# Comparison of crystals that contain caesium by calculated density and volume per atom

Calculations with PBE in VASP 6.6.1 were carried out for 11 crystals that contain caesium. The resulting density and volume per atom are summarized in the table. No calculation is required for the mean atomic mass, which is determined by the formula.

```
crystal         structure  density (g/cm³)  volume per atom (Å³)  mean atomic mass (u)
CsBi3          Cu3Au type            8.738                 36.10                189.96
CsAu            CsCl type            6.524                 41.98                164.94
CsTlSe2          P6_3/mmc            6.068                 33.88                123.81
CsWS3    cubic perovskite            6.063                 22.62                 82.59
CsAs2               F-43m            4.356                 35.93                 94.25
CsC              P6_3/mmc            3.913                 30.75                 72.46
CsIn                 Cmcm            3.730                 55.14                123.86
Cs3Nb          Cu3Au type            3.630                 56.22                122.91
Cs3Sc          Cu3Au type            2.481                 74.23                110.92
CsNi             P6_3/mmc            2.476                 64.26                 95.80
Cs3Sc               Im-3m            2.410                 76.43                110.92
```

Across the table, a higher density mostly coincides with a smaller volume per atom. The tendency does not hold for CsAu and CsC. With a density of 6.524 g/cm³, CsAu exceeds CsC (3.913 g/cm³), but its volume per atom, 41.98 Å³, is larger than that of CsC, 30.75 Å³. For CsAu, a larger volume per atom is found than for CsC, yet its density is higher. Its atoms are on average heavier, at 164.94 u against 72.46 u, and this accounts for the difference. The tendency is also broken by CsBi3 and CsWS3. The density of CsBi3 (8.738 g/cm³) is higher than that of CsWS3 (6.063 g/cm³), but the volume per atom of CsBi3 (36.10 Å³) is larger than the 22.62 Å³ reported for CsWS3. The higher density of CsBi3 compared with CsWS3 is due to its heavier atoms, with a mean atomic mass of 189.96 u against 82.59 u. This outweighs the larger volume per atom of CsBi3.